For 8 crystals that contain nitrogen, the effective electron mass, band gap and effective hole mass were calculated with LDA, using CP2K 2026.2, and are summarised in the table. Structures relaxed previously with PBE were used for these calculations.

| crystal | structure | electron mass (mₑ) | band gap (eV) | hole mass (mₑ) |
|---|---|---|---|---|
| GaAlN2 | Pmn2_1 | 0.252 | 2.7 | 0.60 |
| Y2ScInN4 | R3m | 0.366 | 0.8 | 0.42 |
| Al2GaN3 | Pm | 0.279 | 3.1 | 0.60 |
| Cu3Ag3N2 | P-4m2 | 0.621 | 0.5 | 0.26 |
| Ga3InN4 | Cm | 0.100 | 0.8 | 0.28 |
| Al4InBN6 | P3m1 | 0.462 | 1.3 | 0.74 |
| Ga3InN4 | R3m | 0.077 | 0.5 | 0.25 |
| Mg2SiSnN4 | I-4 | 0.264 | 2.2 | 1.05 |

Among the 3 crystals that contain aluminium, the band gap averages 2.4 eV, against 1.0 eV among the others. The effective hole mass and the band gap tend to rise together, with a larger effective hole mass usually accompanied by a larger band gap. An exception is seen for Mg2SiSnN4 and Al2GaN3: Mg2SiSnN4 has the larger effective hole mass of the two (1.05 mₑ against 0.60 mₑ), yet its band gap is smaller (2.2 eV against 3.1 eV).